### Surface energy and mean nearest-neighbour distance for a set of films with (100) faces

For 9 films with (100) faces, the table gives the surface energy and mean nearest-neighbour distance as obtained from PET-MAD-S 1.6+D3(BJ) calculations carried out with UPET 0.3.1.

```
crystal          crystal structure    film  surface energy (J/m²)  mean nearest-neighbour distance (Å)
ZnCd4Te4Se(100)              I-4m2   4.5 Å                    0.4                                 2.66
Mg2CdO3(100)                  C2/m  13.2 Å                    1.0                                 2.11
ZnCd2Te3(100)                I-4m2   4.6 Å                    0.4                                 2.67
Zn2CdS3(100)                 I-4m2   3.9 Å                    0.6                                 2.28
HfWO4(100)                    P2_1   9.9 Å                    1.6                                 1.99
TeSe(100)                       C2  22.0 Å                    0.5                                 2.55
CsLiTeO4(100)                  I-4  15.1 Å                    0.4                                 2.00
Cd2SeS(100)                 Pmn2_1   8.6 Å                    0.5                                 2.51
HfGeO4(100)                  I-4m2   3.9 Å                    1.0                                 1.86
```

The mean nearest-neighbour distance ranges from 1.86 Å for HfGeO4(100) to 2.67 Å for ZnCd2Te3(100). As a rule, though not always, a crystal with a larger mean nearest-neighbour distance has a lower surface energy. TeSe(100) and CsLiTeO4(100) go against this trend. TeSe(100) has the larger mean nearest-neighbour distance of the two (2.55 Å against 2.00 Å), yet its surface energy, 0.5 J/m², is higher than that of CsLiTeO4(100), 0.4 J/m². Although the mean nearest-neighbour distance is almost equal for HfWO4(100) (1.99 Å) and CsLiTeO4(100) (2.00 Å), the surface energy differs markedly, 1.6 J/m² against 0.4 J/m².